For 8 crystals of space group P-6m2 we have calculated the mean nearest-neighbour distance and Fermi velocity with SCAN, using GPAW 26.7.0, and the results are collected in the following table.

\begin{tabular}{lrr}
\hline
crystal & mean nearest-neighbour distance (Å) & mean Fermi velocity (×10⁵ m/s) \\
\hline
NbRuGe & 2.585 & 6.166 \\
RuMoGe & 2.553 & 5.556 \\
ZrMoN2 & 2.200 & 2.277 \\
AlAu2Sn & 2.702 & 11.421 \\
HfMoN2 & 2.195 & 2.231 \\
VRuGe & 2.519 & 4.405 \\
TaRuGe & 2.580 & 6.374 \\
TiMoN2 & 2.145 & 2.235 \\
\hline
\end{tabular}

In the table, AlAu2Sn has the highest Fermi velocity and HfMoN2 the lowest, with values of 11.421 ×10⁵ m/s and 2.231 ×10⁵ m/s respectively. We can see a general tendency here: where the mean nearest-neighbour distance is larger, the Fermi velocity is mostly higher as well.

NbRuGe is one case that doesn't fit. Its mean nearest-neighbour distance of 2.585 Å is larger than the 2.580 Å of TaRuGe. Its Fermi velocity of 6.166 ×10⁵ m/s is lower than the 6.374 ×10⁵ m/s of TaRuGe. If we separate out the 3 crystals that contain nitrogen, their mean Fermi velocity comes to 2.248 ×10⁵ m/s, compared with 6.784 ×10⁵ m/s for the others. Consider TiMoN2 2.235 ×10⁵ m/s, ZrMoN2 2.277 ×10⁵ m/s, HfMoN2 2.231 ×10⁵ m/s. Here one element moves down its group of the periodic table, and the Fermi velocity goes up at some steps and down at others.